The following table holds calculated density of states near the Fermi level, work function and surface energy for 13 films with (010) faces that contain oxygen. We run all calculations with r2SCAN in VASP 6.6.1.

```
crystal	crystal structure	film	DOS within 0.2 eV of the Fermi level (states/eV per atom)	work function (eV)	surface energy (J/m²)
HfWO4(010)	Cmmm	13.9 Å	0.587	3.24	0.97
ScWO4(010)	Cmmm	6.9 Å	0.555	4.46	0.76
IrRuO4(010)	Cmmm	12.6 Å	0.537	6.09	1.57
Ag3O4(010)	P2_1/c	13.8 Å	0.521	6.21	1.12
TaNb3O8(010)	Cmmm	7.0 Å	0.520	3.81	1.10
RuWO4(010)	Cmmm	10.3 Å	0.401	5.09	1.13
TiRuO4(010)	Cmmm	13.2 Å	0.323	6.00	0.70
IrWO4(010)	Cmmm	13.4 Å	0.264	4.72	1.01
Ba6NO3F2(010)	C2/m	17.6 Å	0.262	2.36	0.43
TaAsO(010)	P2_1/c	11.3 Å	0.232	4.58	0.88
AlWO4(010)	P2_1/c	4.5 Å	0.175	4.71	1.08
HfVO4(010)	Cmmm	13.2 Å	0.157	5.34	0.88
Cd5HgO6(010)	C2/m	15.0 Å	0.143	4.85	1.50
```

- HfWO4(010) shows the highest density of states near the Fermi level in the table, at 0.587 states/eV per atom, while Cd5HgO6(010) has the lowest, at 0.143 states/eV per atom.
- Sorting by surface energy does not bring the density of states near the Fermi level values into any clear order.
- Compare TaNb3O8(010) and AlWO4(010): almost equal in surface energy (1.10 J/m², 1.08 J/m²), they part clearly in density of states near the Fermi level (0.520 states/eV per atom, 0.175 states/eV per atom).